### Calculated mean nearest-neighbour distance and density of states near the Fermi level of films that contain germanium

Calculations with PBE in Quantum ESPRESSO gave the mean nearest-neighbour distance and density of states near the Fermi level of 7 films that contain germanium, which the table reports.

```
crystal,crystal structure,film,mean nearest-neighbour distance (Å),DOS within 0.2 eV of the Fermi level (states/eV per atom)
Li2CuGe(110),F-43m,4.2 Å,2.448,0.3
GePb2C(11-20),R3m,8.2 Å,2.262,0.4
NiGe(100),Pnma,8.1 Å,2.379,0.6
NiPtGe2(100),Pmn2_1,5.5 Å,2.397,0.6
W2MoSi5Ge(010),Cm,4.6 Å,2.550,0.6
ZrGe(010),Pnma,3.9 Å,2.690,0.7
MoGe2(101),I4/mmm,6.2 Å,2.650,0.8
```

MoGe2(101) shows the highest density of states near the Fermi level in the table, 0.8 states/eV per atom. The lowest density of states near the Fermi level, 0.3 states/eV per atom, belongs to Li2CuGe(110). Ordering the crystals by mean nearest-neighbour distance shows that the density of states near the Fermi level is generally higher where the mean nearest-neighbour distance is larger. Compared with NiGe(100), Li2CuGe(110) has a larger mean nearest-neighbour distance (2.448 Å against 2.379 Å) but a density of states near the Fermi level that is lower (0.3 states/eV per atom against 0.6 states/eV per atom). This pair runs against the tendency.